I ran MACE-MPA-0 calculations in MACE for 9 crystals of space group P2/m that contain carbon, and the table collects the resulting density, lattice parameter a, formation energy and lattice parameter b.

```
crystal	density (g/cm³)	a (Å)	formation energy (eV/atom)	b (Å)
CrMoC2S2	4.89	4.95	0.4963	2.9484
TiTa2VC4	10.17	5.36	-0.6921	3.0848
ZrTi2VC2N2	5.82	5.36	-1.1916	3.0905
TiTaC2	9.84	5.40	-0.8262	3.1115
ZrTa2Mo3C6	10.11	5.47	-0.2952	3.1457
TaNb7C8	8.45	5.51	-0.5622	3.1818
Zr5TiV2C4N4	6.51	5.52	-1.1685	3.1907
HfTaC2	13.54	5.59	-0.8872	3.2106
ZrTaC2	10.22	5.64	-0.8123	3.2342
```

The lattice parameter a is largest for ZrTaC2, with 5.64 Å, and smallest for CrMoC2S2, with 4.95 Å. If you compare lattice parameters a and lattice parameters b, the crystals with the larger lattice parameters a mostly also have the larger lattice parameters b. The 6 crystals that contain tantalum have a mean lattice parameter a of 5.50 Å, while the rest average 5.28 Å. The series TiTaC2 5.40 Å, ZrTaC2 5.64 Å, HfTaC2 5.59 Å changes one element down a group, but the lattice parameter a neither rises nor falls all the way.